Calculations with LAK in VASP 6.6.1 gave the maximum atomic spin moment and band gap shown below for 7 crystals that contain fluorine. The crystal structures were relaxed beforehand with a different method, PBEsol. The mean atomic mass is not a calculated result. It follows from the chemical formula.

```
crystal           max. spin moment of an atom (μB)  mean atomic mass (u)  band gap (eV)
MgNiF4 (Cmmm)                                 1.78                    26            3.6
MgCoF4 (Cmmm)                                 2.78                    27            1.8
FeF2 (P4_2/mnm)                               3.74                    31            0.0
K2MnAgF6 (Fm-3m)                              3.92                    35            0.0
Mn2NF (R-3m)                                  3.44                    36            0.0
CrInF5 (Immm)                                 3.74                    37            0.7
K2MnAuF6 (Fm-3m)                              3.95                    44            0.0
```

- The maximum atomic spin moment ranges from 1.78 μB for MgNiF4 to 3.95 μB for K2MnAuF6.
- The mean atomic mass and the maximum atomic spin moment tend to rise together. Where the mean atomic mass is higher, the maximum atomic spin moment is mostly larger.
- Compare Mn2NF and FeF2. The mean atomic mass is 36 u for Mn2NF and 31 u for FeF2, and the maximum atomic spin moment is 3.44 μB for Mn2NF and 3.74 μB for FeF2. The crystal with the higher mean atomic mass thus has the smaller maximum atomic spin moment, against the tendency.